We calculated the mean nearest-neighbour distance and surface energy for 10 films with (11-20) faces using MACE-MPA-0 in MACE, and the results are gathered in the table.

| crystal | crystal structure | film | mean nearest-neighbour distance (Å) | surface energy (J/m²) |
|---|---|---|---|---|
| ZrWC2(11-20) | P-6m2 | 9.3 Å | 2.147 | 2.872 |
| TiVC2(11-20) | R-3m | 9.0 Å | 2.034 | 2.849 |
| TaNbN2(11-20) | P-6m2 | 7.3 Å | 2.132 | 2.568 |
| MgZn3O4(11-20) | P3m1 | 6.5 Å | 1.933 | 1.030 |
| YCuO2(11-20) | R-3m | 7.0 Å | 1.917 | 0.933 |
| In3NiAg(11-20) | P3m1 | 4.6 Å | 2.719 | 0.573 |
| NaLaSeO(11-20) | R3m | 12.0 Å | 2.475 | 0.464 |
| Sb(11-20) | R-3m | 10.9 Å | 2.871 | 0.382 |
| AlGaIn2Sb4(11-20) | P3m1 | 4.5 Å | 2.712 | 0.346 |
| RbPb2AsBr2(11-20) | P-6m2 | 8.6 Å | 3.097 | 0.241 |

The highest surface energy in the table belongs to ZrWC2(11-20), at 2.872 J/m². At the other end, RbPb2AsBr2(11-20) has the lowest surface energy, at 0.241 J/m². Crystals with a higher surface energy tend to have a smaller mean nearest-neighbour distance, though the trend has exceptions. Compare ZrWC2(11-20) with YCuO2(11-20). The surface energy is 2.872 J/m² for ZrWC2(11-20) and 0.933 J/m² for YCuO2(11-20), so ZrWC2(11-20) has the higher surface energy. Even so, its mean nearest-neighbour distance is larger: 2.147 Å against 1.917 Å.